### Table of band gap and bulk modulus for crystals that contain aluminium

The table lists 8 crystals that contain aluminium together with their band gap and bulk modulus, calculated with PW91 in SIESTA 5.4.2. The mean atomic mass is determined by the formula alone and requires no calculation.

| crystal | band gap (eV) | mean atomic mass (u) | bulk modulus (GPa) |
|---|---|---|---|
| AlInO3 (R3m) | 1.898 | 38 | 176.9 |
| AlIn2SbP2 (I-4m2) | 0.284 | 73 | 56.5 |
| AlInO3 (R-3c) | 1.865 | 38 | 182.3 |
| Sc2AlN3 (P-3m1) | 0.422 | 26 | 205.0 |
| Al2NiRu (P4/mmm) | 0.000 | 53 | 184.4 |
| LiZnAlF6 (P312) | 5.819 | 24 | 85.3 |
| AlInSbAs (P3m1) | 0.000 | 85 | 49.2 |
| LuAlIn2 (P4/mmm) | 0.000 | 108 | 60.8 |

A larger band gap goes, as a rule, with a lower mean atomic mass. An exception is AlInO3 (R3m) compared with Sc2AlN3. Although AlInO3 (R3m) has the larger band gap, 1.898 eV against 0.422 eV, its mean atomic mass of 38 u is higher than the 26 u of Sc2AlN3.